Values of distance to the site's neighbours, substitution energy and maximum atomic spin moment for 13 point defects in crystals that contain nickel. They were calculated in the unnamed code with r2SCAN+rVV10.

| crystal | crystal structure | defect | mean distance to neighbours (Å) | substitution energy (eV) | max. spin moment of an atom (μB) |
|---|---|---|---|---|---|
| GeNi2O4 | spinel | Br-doped, cell of 28 atoms | 2.37 | 5.0 | 1.667 |
| AlNi7 | Fm-3m | Cd-doped, cell of 32 atoms | 2.54 | 2.4 | 0.805 |
| NiBr2 | – | Te-doped, sheet, cell of 36 atoms | 2.61 | 2.3 | 1.535 |
| FeNi3 | Cu3Au type | Rh-doped, cell of 32 atoms | 2.51 | 0.9 | 3.226 |
| In2Ni3Se2 | R-3m | Fe-doped, cell of 28 atoms | 2.32 | 0.5 | 2.718 |
| Ni | fcc | Cr-doped, cell of 27 atoms | 2.46 | 0.3 | 2.542 |
| Al3NiCuPt | R3m | Fe-doped, cell of 24 atoms | 2.73 | 0.2 | 3.178 |
| BaNiO2 | Cmcm | Fe-doped, cell of 32 atoms | 1.86 | 0.0 | 2.381 |
| NiO2 | CdI2 type | Co-doped, cell of 54 atoms | 1.86 | -0.4 | 0.838 |
| TiNiO3 | R-3 | Ga-doped, cell of 40 atoms | 2.00 | -0.7 | 1.592 |
| NiMoO4 | P2/c | Cr-doped, cell of 24 atoms | 1.97 | -2.2 | 2.473 |
| MnNiHO3 | Cmc2_1 | Al-doped, cell of 24 atoms | 1.87 | -2.6 | 3.366 |
| MnNiF6 | R-3 | Ti-doped, cell of 32 atoms | 1.87 | -4.8 | 2.648 |

Br-doped GeNi2O4 has the highest substitution energy in the table, 5.0 eV. Ti-doped MnNiF6 has the lowest substitution energy, -4.8 eV. A larger distance to the site's neighbours mostly goes with a higher substitution energy in this table. Compare Fe-doped Al3NiCuPt with Br-doped GeNi2O4. Fe-doped Al3NiCuPt has the larger distance to the site's neighbours (2.73 Å against 2.37 Å), but its substitution energy is lower (0.2 eV against 5.0 eV). For Fe-doped BaNiO2 and Ti-doped MnNiF6, the distance to the site's neighbours is close (1.86 Å, 1.87 Å). The substitution energy is 0.0 eV for Fe-doped BaNiO2 and -4.8 eV for Ti-doped MnNiF6.

Neutral defects only. Atoms added or removed come from or go to the pure elements.